Table of density of states near the Fermi level, maximum atomic spin moment and work function for films with (100) faces

Here are 12 films with (100) faces with their density of states near the Fermi level, maximum atomic spin moment and work function. The values come from PBEsol calculations run in Quantum ESPRESSO 7.5.

| crystal | crystal structure | film | DOS within 0.2 eV of the Fermi level (states/eV per atom) | max. spin moment of an atom (μB) | work function (eV) |
|---|---|---|---|---|---|
| VO2(100) | – | 9 Å, O at the surface | 0.4 | 0.968 | 5.699 |
| NbVO4(100) | P-42_1m | 7.0 Å | 0.5 | 0.999 | 5.219 |
| FeCoNi3(100) | – | 7 Å, Co at the surface | 1.4 | 2.694 | 4.715 |
| CoCuAg2(100) | Ama2 | 4.3 Å | 1.0 | 1.712 | 4.707 |
| CoPd(100) | Pmmn | 5.3 Å | 1.0 | 2.111 | 4.649 |
| Co2Ru(100) | – | 9 Å, Co at the surface | 1.3 | 1.810 | 4.608 |
| Co2Ni3Pd(100) | – | 8 Å, Co at the surface | 1.3 | 1.982 | 4.439 |
| GaFe2N(100) | P2_1 | 12.2 Å | 0.7 | 1.930 | 4.360 |
| FeCo(100) | Cmmm | 6.9 Å | 1.0 | 2.913 | 4.178 |
| FeBiI(100) | Pmn2_1 | 7.5 Å | 0.7 | 2.267 | 4.160 |
| Fe2Co(100) | Fmmm | 7.0 Å | 1.0 | 2.895 | 4.070 |
| Mn2Ni3Pd(100) | – | 8 Å, Mn at the surface | 0.9 | 3.618 | 3.840 |

Crystals with a larger work function mostly have a smaller maximum atomic spin moment, though not in every case. FeCoNi3(100) and GaFe2N(100) go against this. FeCoNi3(100) has the larger work function of the two (4.715 eV against 4.360 eV), yet its maximum atomic spin moment is larger: 2.694 μB against 1.930 μB. Mn2Ni3Pd(100) has the largest maximum atomic spin moment in the table at 3.618 μB, and VO2(100) the smallest at 0.968 μB.